**Table of substitution energy and distance to the site's neighbours for arsenic-doped crystals**

Here you find 9 arsenic-doped crystals. For each of them, the substitution energy and distance to the site's neighbours were calculated with r2SCAN+SOC in the unnamed plane-wave code, and the table shows the results.

| crystal | crystal structure | defect | substitution energy (eV) | mean distance to neighbours (Å) |
|---|---|---|---|---|
| TaC | rock salt | As-doped, cell of 54 atoms | 5.1 | 2.19 |
| CuAg2PSe4 | I-4 | As-doped, cell of 40 atoms | 0.3 | 2.39 |
| BiVO4 | I4_1/a | As-doped, cell of 24 atoms | 0.8 | 2.53 |
| TaAl3 | I4/mmm | As-doped, cell of 36 atoms | 1.4 | 2.84 |
| Ir | fcc | As-doped, cell of 36 atoms | 1.5 | 2.74 |
| Nb3Si | Pm-3n | As-doped, cell of 32 atoms | −0.1 | 2.87 |
| HfN | rock salt | As-doped, cell of 54 atoms | 5.2 | 2.47 |
| Pd | fcc | As-doped, cell of 27 atoms | −1.2 | 2.75 |
| BN | wurtzite | As-doped, cell of 72 atoms | 12.6 | 1.91 |

Of all crystals in the table, As-doped Nb3Si has the largest distance to the site's neighbours (2.87 Å), and As-doped BN has the smallest distance to the site's neighbours (1.91 Å). Crystals with a higher substitution energy tend to have a smaller distance to the site's neighbours. One exception is As-doped Ir, whose substitution energy of 1.5 eV is higher than the 0.3 eV of As-doped CuAg2PSe4, whilst its distance to the site's neighbours, 2.74 Å, is larger than 2.39 Å. The defects are neutral, and their energies are given for atoms exchanged with the pure elements.